Here we collect 8 crystals of three elements and their mean nearest-neighbour distance and effective hole mass. Every value was calculated with r2SCAN-L, using VASP.

```
crystal,structure,mean nearest-neighbour distance (Å),hole mass (mₑ)
TiGaAu,half-Heusler,2.63,0.94
MgHgS2,I-42d,2.47,0.59
B2SbAs,Cm,2.13,0.29
LuSc3N4,P-43m,2.13,1.74
MgZrN2,P3m1,2.08,0.60
Ge3Se4O2,P1,2.06,1.25
SbNO,I2_12_12_1,1.95,2.82
PNO,I2_12_12_1,1.58,2.13
```

The effective hole mass ranges from 0.29 mₑ for B2SbAs up to 2.82 mₑ for SbNO. There is a rough trend that the mean nearest-neighbour distance is smaller where the effective hole mass is larger. TiGaAu and B2SbAs do not follow this. The effective hole mass of TiGaAu is larger (0.94 mₑ versus 0.29 mₑ), but its mean nearest-neighbour distance of 2.63 Å is larger than the 2.13 Å of B2SbAs. Looking at the 3 crystals that contain oxygen, their effective hole mass averages 2.07 mₑ. The other crystals average 0.83 mₑ.